**Mean nearest-neighbour distance, surface energy, band gap and ionisation energy of films that contain gallium**

Take 15 films that contain gallium. Their mean nearest-neighbour distance, surface energy, band gap and ionisation energy, as listed below, were obtained from r2SCAN calculations in the unnamed code.

```
crystal,crystal structure,film,mean nearest-neighbour distance (Å),surface energy (J/m²),band gap (eV),ionisation energy (eV)
AlGaBi2(11-20),P3m1,11.2 Å,2.73,0.379,0.603,4.54
AlGa4As5(11-20),R3m,6.0 Å,2.44,0.791,0.550,5.34
ZnGaAgSe3(010),Cm,8.0 Å,2.41,0.315,1.979,5.88
GaInP2(11-20),P3m1,10.0 Å,2.39,0.639,1.690,5.51
AlGaInP3(010),Imm2,9.9 Å,2.38,0.876,1.265,5.55
GaAlP2(11-20),P3m1,5.7 Å,2.33,0.937,1.511,5.97
Sr2GaSbO6(100),I4/m,5.5 Å,1.99,1.144,2.513,5.44
ScGa3C3(11-20),P-6m2,6.9 Å,1.98,0.154,0.501,3.82
InGaZnO4(11-20),R3m,6.6 Å,1.93,1.213,2.115,6.51
GaInO3(100),C2/m,12.7 Å,1.90,0.586,2.466,6.93
GaN(110),zinc blende,8.0 Å,1.90,2.031,1.888,5.90
AlGa2N3(100),Imm2,7.9 Å,1.86,2.204,2.198,5.79
Al2GaInN4(100),I-4,6.8 Å,1.86,2.883,0.442,5.05
GaAlN2(11-20),R3m,4.7 Å,1.83,2.350,1.752,5.50
AlGaO3(010),Cc,11.2 Å,1.73,1.192,3.688,7.39
```

AlGaO3(010) has the largest band gap here, 3.688 eV. Al2GaInN4(100) has the smallest, 0.442 eV. The ionisation energy and the band gap tend to move together. A higher ionisation energy usually comes with a larger band gap. There can be exceptions. Compare GaAlP2(11-20) with Sr2GaSbO6(100). The ionisation energy is 5.97 eV for GaAlP2(11-20) and 5.44 eV for Sr2GaSbO6(100). The band gap is 1.511 eV for GaAlP2(11-20) and 2.513 eV for Sr2GaSbO6(100). So here the trend breaks, since the band gap of GaAlP2(11-20) is smaller. AlGa4As5(11-20) and Sr2GaSbO6(100) almost match in ionisation energy: 5.34 eV against 5.44 eV. In band gap they differ clearly: 0.550 eV against 2.513 eV.